### A look at the electron affinity, mean nearest-neighbour distance, minimum direct gap and ionisation energy of films with (110) faces

Using the unnamed code and r2SCAN, I worked out the electron affinity, mean nearest-neighbour distance, minimum direct gap and ionisation energy of 15 films with (110) faces. The results are gathered in the table.

\begin{tabular}{lrrrrrr}
\hline
crystal & crystal structure & film & electron affinity (eV) & mean nearest-neighbour distance (Å) & minimum direct gap (eV) & ionisation energy (eV) \\
\hline
YSc2N3(110) & I4/mmm & 4.6 Å & 2.25 & 2.165 & 0.8 & 3.0 \\
LaSO(110) & Cmce & 13.4 Å & 1.63 & 2.234 & 2.1 & 3.7 \\
ScInN2(110) & P4/mmm & 11.4 Å & 3.49 & 2.242 & 1.0 & 3.9 \\
GaSb(110) & – & 9 Å, Sb at the surface & 3.92 & 2.630 & 1.3 & 4.6 \\
SrCaTe2(110) & P4/mmm & 9.7 Å & 2.48 & 3.216 & 2.3 & 4.7 \\
Ga2GeTe(110) & I-42d & 16.8 Å & 3.97 & 2.506 & 1.0 & 4.8 \\
CuI(110) & zinc blende & 12.6 Å & 2.83 & 2.562 & 2.0 & 4.8 \\
In2GeTe(110) & I-42d & 4.5 Å & 3.68 & 2.678 & 1.6 & 5.2 \\
InP(110) & zinc blende & 8.4 Å & 3.84 & 2.530 & 1.6 & 5.5 \\
CdSiP2(110) & I-42d & 18.0 Å & 4.34 & 2.313 & 1.4 & 5.7 \\
GaN(110) & zinc blende & 14.6 Å & 3.97 & 1.918 & 2.0 & 5.9 \\
CdSe(110) & zinc blende & 8.8 Å & 4.21 & 2.601 & 1.8 & 6.0 \\
SrCl2(110) & fluorite & 7.3 Å & 1.16 & 2.958 & 5.1 & 6.3 \\
V2Cd2O7(110) & C2/m & 16.6 Å & 4.47 & 1.799 & 3.1 & 7.4 \\
SiO2(110) & C222\_1 & 4.4 Å & 2.32 & 1.622 & 6.4 & 8.8 \\
\hline
\end{tabular}

In this table I find no clear connection between the mean nearest-neighbour distance and the ionisation energy. Of all the crystals in the table, SrCaTe2(110) has the largest mean nearest-neighbour distance, 3.216 Å. The smallest mean nearest-neighbour distance, 1.622 Å, belongs to SiO2(110).